**Crystals of space group P4/mmm, elastic constant C33 and Young's modulus**

The table lists elastic constant C33 and Young's modulus for 11 crystals of space group P4/mmm, all computed with AM05 in VASP 6.6.1.

```
crystal    C33 (GPa)  Young's modulus (GPa)
TaVC2         762.87                  563.9
HfTaC2        710.69                  541.9
HfNbC2        673.41                  518.9
Mg2ZrTiO6     341.14                  204.3
Sr2TiPbO6     296.28                  206.1
ScH2F         272.73                   55.1
In2Ir         222.83                  124.9
SrMgO2        216.99                  177.9
In2Pd         156.58                   61.7
SrMgS2        129.05                   94.0
SrMgTe2        85.07                   57.4
```

Where the elastic constant C33 is higher, the Young's modulus is mostly higher as well. ScH2F breaks the pattern relative to SrMgS2, with a higher elastic constant C33 (272.73 GPa vs 129.05 GPa) but a lower Young's modulus (55.1 GPa vs 94.0 GPa). The highest elastic constant C33 belongs to TaVC2 (762.87 GPa) and the lowest to SrMgTe2 (85.07 GPa).